### Net spin moment per atom, mean nearest-neighbour distance and density for a set of crystals that contain aluminium

The values of net spin moment per atom, mean nearest-neighbour distance and density in this table are calculated, not measured. They come from r2SCAN runs in the unnamed plane-wave code for 13 crystals that contain aluminium.

| crystal | structure | net moment per atom (μB) | mean nearest-neighbour distance (Å) | density (g/cm³) |
|---|---|---|---|---|
| AlCoCuRu | P4mm | 0.548 | 2.49 | 8.5 |
| Ti4Al3CoCu8 | P4/mmm | 0.325 | 2.55 | 6.5 |
| MnAlFe2 | Heusler | 1.909 | 2.53 | 6.5 |
| AlGaFe3 | R-3m | 1.275 | 2.50 | 6.4 |
| AlCo2Si | P2_1 | 0.263 | 2.30 | 6.4 |
| LaAl2RuO6 | R32 | 0.500 | 1.97 | 6.2 |
| Al5Co2Cu3 | P4/mmm | 0.106 | 2.49 | 6.0 |
| GdY3Al4O12 | Pm | 0.350 | 1.97 | 5.9 |
| AlInCu2O5 | P6_3/mmc | 0.222 | 1.92 | 5.7 |
| BaCaAlRuO6 | F-43m | 0.300 | 2.09 | 5.7 |
| Ca2AlRuO6 | Fm-3m | 0.300 | 2.03 | 4.7 |
| FeAl2O4 | spinel | 0.000 | 1.93 | 4.3 |
| Sc2AlCo | P4/mmm | 0.200 | 2.79 | 4.1 |

The net spin moment per atom is largest for MnAlFe2, with 1.909 μB. It is smallest for FeAl2O4, with 0.000 μB. In this table, the density tends to be higher where the net spin moment per atom is larger.

Compare Ca2AlRuO6 with Al5Co2Cu3. The net spin moment per atom of Ca2AlRuO6 is larger, at 0.300 μB versus 0.106 μB. Its density, at 4.7 g/cm³ versus 6.0 g/cm³, is lower all the same. Split the table into the 3 crystals that contain iron and the rest. The mean net spin moment per atom is 1.061 μB for the first group and 0.311 μB for the second.